## Tabulated band gap and effective electron mass of crystals that contain hafnium

For 6 crystals that contain hafnium, the band gap and effective electron mass were calculated with SCAN in VASP. The values are collected in the following table. The geometries had been optimized with PBE prior to the calculations reported here. Unlike the other columns, the mean atomic mass is obtained from the formula rather than from the calculations.

```
crystal           band gap (eV)  mean atomic mass (u)  electron mass (mₑ)
HfTiS4 (Pc)               0.604                 59.10                 0.9
Hf2Si3C5 (R3m)            1.065                 50.13                 0.7
HfSi4GeN8 (I-4)           2.706                 33.97                 0.5
Hf2GeSnO8 (Immm)          2.359                 56.36                 0.3
HfSnS4 (Pc)               0.572                 70.91                 0.5
HfSiGe2O8 (P2)            3.282                 39.99                 0.4
```

Of all entries, HfSiGe2O8 shows the largest band gap and HfSnS4 the smallest, with values of 3.282 eV and 0.572 eV. A crystal with a larger band gap usually has a lower mean atomic mass, with some exceptions. The trend does not hold for Hf2GeSnO8 and Hf2Si3C5. Although the band gap of Hf2GeSnO8 is larger, at 2.359 eV compared with 1.065 eV, its mean atomic mass is higher: 56.36 u against 50.13 u. Splitting the table by whether the crystals contain germanium gives a mean band gap of 2.782 eV for those 3 and 0.747 eV for the rest.